We calculate the lattice parameter c, formation energy and volume per atom of 9 crystals of space group Cm that contain chlorine with PET-MAD-S 1.6 in UPET 0.3.1 and collect the values in the table below.

| crystal | c (Å) | formation energy (eV/atom) | volume per atom (Å³) |
|---|---|---|---|
| Sr2Pb2Bi3Cl3 | 9.79 | -1.23 | 34.1 |
| Sr2Pb2Bi2AsCl3 | 8.62 | -1.24 | 31.9 |
| Sr2Pb2BiAs2Cl3 | 8.67 | -1.25 | 30.5 |
| Cu4I3Cl | 7.14 | -0.35 | 25.2 |
| Ag10P2S8I3Cl | 6.55 | -0.34 | 23.3 |
| Ag10P2S8ICl3 | 6.33 | -0.39 | 22.1 |
| BaMgCl2F2 | 6.95 | -3.27 | 21.2 |
| Na2LiSc3N3Cl3 | 6.57 | -1.82 | 15.5 |
| NaLi2Sc3N3Cl3 | 6.38 | -1.85 | 14.8 |

The table shows a tendency for the volume per atom to increase with the lattice parameter c. Compare BaMgCl2F2 with Ag10P2S8I3Cl: BaMgCl2F2 has the larger lattice parameter c (6.95 Å versus 6.55 Å) but the smaller volume per atom (21.2 Å³ versus 23.3 Å³). Nearly equal lattice parameters c, 6.55 Å for Ag10P2S8I3Cl and 6.57 Å for Na2LiSc3N3Cl3, come with volumes per atom that differ clearly, 23.3 Å³ and 15.5 Å³. The mean lattice parameter c is 9.03 Å for the 3 crystals that contain lead and 6.65 Å for all others. The lattice parameter c peaks at 9.79 Å for Sr2Pb2Bi3Cl3 and bottoms out at 6.33 Å for Ag10P2S8ICl3.

These results say nothing about whether every crystal here can actually be made. Some are known only from calculations.